## Table of formation energy, density and volume per atom for crystals of space group Pm

I ran PBEsol calculations in GPAW for 11 crystals of space group Pm and collected their formation energy, density and volume per atom in the table below. Whether all of these crystals can actually be made is not something these calculations show. Some of them exist only on paper.

| crystal | formation energy (eV/atom) | density (g/cm³) | volume per atom (Å³) |
|---|---|---|---|
| Ni8Si7Ge | -0.55 | 6.375 | 12.0 |
| ZnHgSi2B4C2 | 0.43 | 5.008 | 12.9 |
| CoPd4PtSi3 | -0.59 | 10.354 | 13.6 |
| Co2NiPtGe4 | -0.38 | 10.018 | 13.7 |
| Mo2Sn2N5F5 | -0.92 | 4.831 | 14.6 |
| Al4Pt3Ir | -0.84 | 12.286 | 15.0 |
| Ta3Ru3P2 | -0.35 | 12.585 | 15.0 |
| Ni3Ag3Sn2 | -0.01 | 10.019 | 15.3 |
| Ge3SnSe2S2 | -0.29 | 5.249 | 22.1 |
| Ge12SnPb3 | 0.13 | 6.282 | 26.6 |
| Sr4Ca4GeSn3 | -0.69 | 3.962 | 32.8 |

Density and volume per atom do not appear to be related in any obvious way here. For reference: density equals mean atomic mass divided by volume per atom, times 1.6605 to get g/cm³ when the mass is in u and the volume in Å³. Of all entries, Ta3Ru3P2 shows the highest density (12.585 g/cm³), while Sr4Ca4GeSn3 shows the lowest density (3.962 g/cm³). Mean density: 10.886 g/cm³ for the 3 crystals that contain platinum, 6.789 g/cm³ for the others.